Point defects in crystals that contain tellurium: maximum shift of a host atom and outward shift of the neighbours

The table lists the maximum shift of a host atom and outward shift of the neighbours of 10 point defects in crystals that contain tellurium, calculated with PBEsol in VASP.

| crystal | crystal structure | defect | max. shift of a host atom (Å) | mean outward shift of neighbours (Å) |
|---|---|---|---|---|
| Zr2GaBiTe2 | P-4m2 | Ga-on-Te antisite, cell of 24 atoms | 0.08 | -0.02 |
| BiSbTe2S | – | Sb-on-Te antisite (next to 1 Bi and 2 Sb), sheet, cell of 20 atoms | 0.17 | -0.08 |
| Sn4PbTe5 | I4/mmm | Sn vacancy (site 2 of 2), cell of 29 atoms | 0.18 | -0.02 |
| Ge3Sn2Te2Se3 | Cm | Te-on-Sn antisite (6-fold site), cell of 30 atoms | 0.25 | 0.08 |
| GeSnTeSe | R3m | Ge-on-Te antisite, cell of 28 atoms | 0.29 | -0.29 |
| Sc2Te2Se | – | Se vacancy, sheet, cell of 34 atoms | 0.29 | 0.29 |
| Zn3Te2Se | I-4m2 | Se-on-Zn antisite (next to 4 Te), cell of 30 atoms | 0.30 | 0.17 |
| Sb4Te3Se2S | – | Sb vacancy (next to 2 S, 3 Se and 1 Te), sheet, cell of 19 atoms | 0.38 | 0.12 |
| BiSb3Te3Se3 | – | Se-on-Sb antisite (next to 3 Se), sheet, cell of 20 atoms | 0.80 | 0.15 |
| Ge3SnTe4 | Cm | Te vacancy (site 1 of 3), cell of 23 atoms | 3.11 | -0.59 |

The largest outward shift of the neighbours in the table belongs to the Se vacancy in Sc2Te2Se (0.29 Å), the smallest outward shift of the neighbours to the Te vacancy in Ge3SnTe4 (-0.59 Å). A comparison of the outward shift of the neighbours and maximum shift of a host atom columns reveals no consistent trend. Separating the 3 crystals that contain germanium from the others gives mean outward shifts of the neighbours of -0.27 Å and 0.09 Å, respectively.